## Calculated formation energy, density and volume per atom for crystals that contain carbon

This file covers 11 crystals that contain carbon. Their formation energy, density and volume per atom are results of calculations with optB88-vdW in CP2K, not measured values. The mean atomic mass is determined by the formula and is therefore independent of the method used.

\begin{tabular}{lrrrr}
\hline
crystal & formation energy (eV/atom) & density (g/cm³) & mean atomic mass (u) & volume per atom (Å³) \\
\hline
TaGeSnC (Pmm2) & 0.58 & 7.82 & 96.1 & 20.4 \\
TaSi5Ge4C2 (Pm) & 0.28 & 5.19 & 53.0 & 17.0 \\
Si6GeSnC6 (R3m) & 0.17 & 4.08 & 30.9 & 12.6 \\
Na6TeC (P-6m2) & 0.09 & 2.27 & 34.7 & 25.3 \\
Si4SnC5 (Cm) & 0.02 & 4.20 & 29.1 & 11.5 \\
MoSi3C4 (P3m1) & 0.02 & 4.26 & 28.5 & 11.1 \\
TiMoC (I4\_1md) & -0.45 & 6.65 & 51.9 & 13.0 \\
TiTa2VC2 (Pm) & -0.65 & 10.43 & 80.8 & 12.9 \\
TaNbCN (P-6m2) & -0.88 & 11.00 & 75.0 & 11.3 \\
Ti2Ta3NbC6 (C2) & -0.89 & 10.19 & 67.0 & 10.9 \\
Ti2NbCN2 (Imm2) & -1.47 & 6.16 & 38.1 & 10.3 \\
\hline
\end{tabular}

Values of the formation energy lie between -1.47 eV/atom, for Ti2NbCN2, and 0.58 eV/atom, for TaGeSnC. In general, a higher formation energy is accompanied by a larger volume per atom, with some exceptions. MoSi3C4 and TiTa2VC2 run against the tendency: with a formation energy of 0.02 eV/atom against -0.65 eV/atom, MoSi3C4 has the higher formation energy, whereas its volume per atom, 11.1 Å³ against 12.9 Å³, is smaller.